## Crystals that contain lanthanum compared by density, maximum zone-centre phonon frequency without LO shift and volume per atom

This table brings together 10 crystals that contain lanthanum and their density, maximum zone-centre phonon frequency without LO shift and volume per atom. The numbers come from PET-OMat-S calculations run in UPET 0.3.1.

<table>
<tr><th>crystal</th><th>density (g/cm³)</th><th>max. phonon at Γ, no LO shift (cm⁻¹)</th><th>volume per atom (Å³)</th></tr>
<tr><td>Ba2LaAg3O7 (Pmmm)</td><td>6.6</td><td>615.6</td><td>16.45</td></tr>
<tr><td>Li3LaBi2 (P-3m1)</td><td>6.5</td><td>338.2</td><td>24.70</td></tr>
<tr><td>ThLa (CsCl type)</td><td>8.9</td><td>75.1</td><td>34.63</td></tr>
<tr><td>LaZnFeO4 (R3m)</td><td>5.4</td><td>634.7</td><td>14.13</td></tr>
<tr><td>LaB6 (Pm-3m)</td><td>4.7</td><td>1263.3</td><td>10.25</td></tr>
<tr><td>La4MnS6O (P6_3mc)</td><td>5.1</td><td>357.8</td><td>22.42</td></tr>
<tr><td>LaB2 (I4/mmm)</td><td>4.7</td><td>1116.7</td><td>19.07</td></tr>
<tr><td>LaZnNi2Si (I4mm)</td><td>6.8</td><td>349.3</td><td>16.99</td></tr>
<tr><td>LiLaV2O7 (I-4m2)</td><td>4.4</td><td>946.1</td><td>12.23</td></tr>
<tr><td>La2AgAuSb4 (P-4m2)</td><td>8.3</td><td>146.2</td><td>26.61</td></tr>
</table>

Looking down the maximum zone-centre phonon frequency without LO shift column, the largest value belongs to LaB6 (1263.3 cm⁻¹) and the smallest to ThLa (75.1 cm⁻¹). On the whole, crystals with a higher density have a lower maximum zone-centre phonon frequency without LO shift, though not every pair follows this. LaB6 goes against this: its density is higher than that of LiLaV2O7 (4.7 g/cm³ against 4.4 g/cm³), yet its maximum zone-centre phonon frequency without LO shift is higher (1263.3 cm⁻¹ against 946.1 cm⁻¹).

Keep in mind that these calculations say nothing about whether every crystal here can be made, and some are known only on paper.